The table below lists the maximum atomic spin moment and maximum gap near the Fermi level of 11 point defects in crystals that contain oxygen, all calculated with vdW-DF in SIESTA. We did not relax the structures again, since they had already been relaxed with PBE.

| crystal | crystal structure | defect | max. spin moment of an atom (μB) | max. gap near the Fermi level (eV) |
|---|---|---|---|---|
| Li2MgMn3O8 | R-3m | H interstitial, cell of 29 atoms | 2.7 | 0.822 |
| TiWBi2O8 | C2 | 12.5% N | 0.8 | 1.039 |
| LaYTa2O8 | P2 | W-doped, cell of 24 atoms | 0.7 | 2.896 |
| In2O3 | R-3c | In vacancy, cell of 29 atoms | 0.6 | 0.840 |
| AuAsO4 | C2/c | Au vacancy, cell of 35 atoms | 0.6 | 0.940 |
| SiO2 | P4_2/mnm | F interstitial, +1.2% biaxial strain in the (001) plane, cell of 25 atoms | 0.5 | 3.431 |
| MgZnO2 | P3m1 | Mg vacancy (site 3 of 3), cell of 35 atoms | 0.4 | 2.032 |
| Si3GeO8 | C2/m | Ag-doped, cell of 36 atoms | 0.4 | 2.590 |
| Na2WO4 | spinel | V-doped, cell of 28 atoms | 0.3 | 3.824 |
| CaLa2SnO6 | R-3 | Bi-doped, cell of 40 atoms | 0.2 | 1.970 |
| La5YO9 | P3m1 | Ba-doped, cell of 45 atoms | 0.1 | 4.035 |

Crystals with a larger maximum atomic spin moment mostly have a smaller maximum gap near the Fermi level, although this is a tendency rather than a strict rule. The F interstitial in SiO2 and Bi-doped CaLa2SnO6 go against this. The maximum atomic spin moment is larger for the F interstitial in SiO2 (0.5 μB) than for Bi-doped CaLa2SnO6 (0.2 μB), whereas the maximum gap near the Fermi level of the F interstitial in SiO2, 3.431 eV, is larger than that of Bi-doped CaLa2SnO6, 1.970 eV. No crystal in the table exceeds Ba-doped La5YO9 in maximum gap near the Fermi level (4.035 eV), and none falls below the H interstitial in Li2MgMn3O8 (0.822 eV).